Calculated mean nearest-neighbour distance, density of states near the Fermi level, formation energy and Fermi velocity of crystals of space group R3m

Below are the mean nearest-neighbour distance, density of states near the Fermi level, formation energy and Fermi velocity of 7 crystals of space group R3m. All values come from PW91 calculations run in VASP 6.6.1.

| crystal | mean nearest-neighbour distance (Å) | DOS within 0.2 eV of the Fermi level (states/eV per atom) | formation energy (eV/atom) | mean Fermi velocity (×10⁵ m/s) |
|---|---|---|---|---|
| WMoGe | 2.680 | 0.6 | 0.29 | 3.6 |
| WMoSi | 2.678 | 1.1 | 0.20 | 3.5 |
| Li2Zn | 2.800 | 0.4 | -0.07 | 8.1 |
| WMoC | 2.127 | 0.5 | -0.07 | 5.6 |
| Li2Ag | 2.785 | 0.4 | -0.11 | 8.8 |
| Li2Au | 2.683 | 0.4 | -0.28 | 8.2 |
| Li2Pd | 2.596 | 0.3 | -0.31 | 7.8 |

At 0.29 eV/atom, the formation energy of WMoGe is the highest in the table. The lowest is that of Li2Pd, at -0.31 eV/atom. Across the table, the formation energy tends to be higher in crystals whose density of states near the Fermi level is higher. Compare WMoSi and WMoGe: the density of states near the Fermi level is 1.1 states/eV per atom for WMoSi and 0.6 states/eV per atom for WMoGe, while the formation energy is 0.20 eV/atom and 0.29 eV/atom. So the crystal with the higher density of states near the Fermi level here has the lower formation energy. Down one group, the formation energy rises at each step: WMoC -0.07 eV/atom, WMoSi 0.20 eV/atom, WMoGe 0.29 eV/atom. The mean formation energy is 0.14 eV/atom for the 3 crystals that contain molybdenum and -0.19 eV/atom for the others.